Below are the mean nearest-neighbour distance, surface energy and work function for 20 films with (10-11) faces. I obtained every value from PBEsol calculations run in VASP 6.6.1.

| crystal | crystal structure | film | mean nearest-neighbour distance (Å) | surface energy (J/m²) | work function (eV) |
|---|---|---|---|---|---|
| Al4Ag(10-11) | R-3m | 7.5 Å | 2.6742 | 1.02 | 4.320 |
| MgAl2(10-11) | P-3m1 | 10.1 Å | 2.8331 | 0.81 | 3.870 |
| FeNi(10-11) | R-3m | 6.4 Å | 2.4065 | 2.58 | 4.737 |
| Fe2Ni(10-11) | CdI2 type | 5.9 Å | 2.3880 | 2.43 | 4.992 |
| PtTe(10-11) | R-3m | 13.5 Å | 2.5705 | 0.92 | 4.797 |
| Fe2O3(10-11) | R-3c | 5.8 Å | 1.8111 | 1.69 | 5.244 |
| Te(10-11) | P3_221 | 14.8 Å | 2.8964 | 0.35 | 4.614 |
| Ni2Pt(10-11) | P-3m1 | 8.5 Å | 2.4183 | 2.37 | 5.161 |
| Cu3Pt2(10-11) | R-3m | 6.9 Å | 2.4913 | 2.10 | 5.152 |
| AlCu4(10-11) | R-3m | 9.0 Å | 2.4606 | 1.41 | 4.367 |
| Mg3Cd(10-11) | P6_3/mmc | 11.0 Å | 3.0265 | 0.85 | 3.838 |
| Ca2P(10-11) | R-3m | 3.5 Å | 2.7075 | 0.60 | 2.994 |
| CaSi2(10-11) | R-3m | 12.9 Å | 2.5798 | 1.03 | 3.935 |
| LaCu2(10-11) | P6/mmm | 7.9 Å | 2.6061 | 1.04 | 3.331 |
| Ti3O2(10-11) | R-3c | 6.3 Å | 1.9839 | 1.99 | 2.984 |
| PdRh(10-11) | R-3m | 4.7 Å | 2.5942 | 2.19 | 5.230 |
| Ti2O3(10-11) | R-3c | 6.3 Å | 1.8920 | 1.78 | 3.836 |
| Co6Ir(10-11) | R-3 | 8.3 Å | 2.3811 | 2.89 | 4.464 |
| Ag(10-11) | R-3m | 9.8 Å | 2.8278 | 1.04 | 4.530 |
| NiCu4(10-11) | R-3m | 6.5 Å | 2.4334 | 2.05 | 4.684 |

The surface energy ranges from 0.35 J/m² for Te(10-11) to 2.89 J/m² for Co6Ir(10-11). As far as I can see, the surface energy tends to run against the mean nearest-neighbour distance: where the mean nearest-neighbour distance is larger, the surface energy is usually lower.

The trend fails for Ni2Pt(10-11) and Fe2O3(10-11). Ni2Pt(10-11) leads in mean nearest-neighbour distance, 2.4183 Å to 1.8111 Å, and yet its surface energy of 2.37 J/m² is higher than the 1.69 J/m² of Fe2O3(10-11). The same kind of exception appears for FeNi(10-11) and Ti2O3(10-11). With 2.4065 Å, the mean nearest-neighbour distance of FeNi(10-11) is larger than the 1.8920 Å of Ti2O3(10-11), yet the surface energy of FeNi(10-11), 2.58 J/m², is higher than that of Ti2O3(10-11), 1.78 J/m². Although CaSi2(10-11) (2.5798 Å) and PdRh(10-11) (2.5942 Å) are nearly equal in mean nearest-neighbour distance, they differ clearly in surface energy, with 1.03 J/m² and 2.19 J/m² respectively.